We calculated the band gap, effective electron mass and effective hole mass for 14 crystals of space group P3m1, using LDA in CP2K 2026.2, and collected the results in the table that follows. Keep in mind that the mean atomic mass is fixed by the formula and isn't calculated.

| crystal | band gap (eV) | electron mass (mₑ) | hole mass (mₑ) | mean atomic mass (u) |
|---|---|---|---|---|
| ScAl2InAs4 | 0.55 | 0.96 | 0.29 | 64 |
| Mo2Se3S | 0.44 | 0.64 | 1.08 | 77 |
| ZrSnS4 | 0.66 | 0.49 | 0.71 | 56 |
| GeC5 | 1.13 | 0.44 | 0.47 | 22 |
| Al6SbAs5 | 0.65 | 0.36 | 0.28 | 55 |
| MgPbTeSe | 0.71 | 0.36 | 0.38 | 110 |
| AlBSbP | 0.71 | 0.26 | 0.29 | 48 |
| Mg4TeSeS2 | 1.14 | 0.21 | 0.44 | 46 |
| Ga3InS4 | 1.19 | 0.16 | 0.33 | 57 |
| GaInS2 | 0.82 | 0.14 | 0.25 | 62 |
| Al5Ga3As8 | 0.88 | 0.12 | 0.20 | 59 |
| Zn3Se2S | 1.30 | 0.11 | 0.25 | 64 |
| Al3Ga5As5P3 | 0.85 | 0.10 | 0.20 | 56 |
| AlGa2As2P | 1.05 | 0.07 | 0.14 | 58 |

If you run down the column, Mo2Se3S has the largest effective hole mass at 1.08 mₑ, and AlGa2As2P has the smallest at 0.14 mₑ. Looking across the table, a larger effective hole mass tends to come with a larger effective electron mass. Compare Mg4TeSeS2 with ScAl2InAs4. The effective hole mass is larger for Mg4TeSeS2 (0.44 mₑ against 0.29 mₑ), but the effective electron mass of Mg4TeSeS2 is smaller (0.21 mₑ against 0.96 mₑ). The 6 crystals that contain aluminium have a mean effective hole mass of 0.23 mₑ, while the others average 0.49 mₑ. Calculations like these can't show whether every one of these crystals can be made, and some are known only on paper.